A table of densities of states near the Fermi level for crystals of two elements

This table gives calculated densities of states near the Fermi level for 14 crystals of two elements. The calculations used LDA and were run in GPAW 26.7.0. The structures come from an earlier relaxation with r2SCAN. No calculation was needed for the mean atomic mass. It is fixed by each formula.

```
crystal,structure,DOS within 0.2 eV of the Fermi level (states/eV per atom),mean atomic mass (u)
Ge5Sn,I-4m2,0.056,80.31
Ge5Sn3,Pmm2,0.081,89.91
Sn2C,antifluorite,0.263,83.14
Al2Cu,antifluorite,0.282,39.17
Ag3P,Pmm2,0.305,88.65
TiSi,Pnma,0.318,37.98
Cu5Pt,C2/m,0.318,85.47
NiSi,P2_13,0.334,43.39
In2Cu,CdI2 type,0.358,97.73
W3Mo5,C2,0.589,128.91
TaC,P-62m,0.663,96.48
CaPt2,cubic Laves,0.702,143.41
TiAu4,I4/m,0.714,167.15
TaNb,Cmmm,1.460,136.93
```

- The range of density of states near the Fermi level runs from 0.056 states/eV per atom for Ge5Sn up to 1.460 states/eV per atom for TaNb.
- There is a clear tendency here. Where the density of states near the Fermi level is higher, the mean atomic mass is usually higher too.
- The tendency does not hold for NiSi and Ge5Sn3. With 0.334 states/eV per atom, NiSi has a higher density of states near the Fermi level than Ge5Sn3 (0.081 states/eV per atom), while its mean atomic mass, 43.39 u, is lower than that of Ge5Sn3 (89.91 u).
- Averaged over the 3 crystals that contain tin, the density of states near the Fermi level is 0.133 states/eV per atom. For the others it is 0.549 states/eV per atom.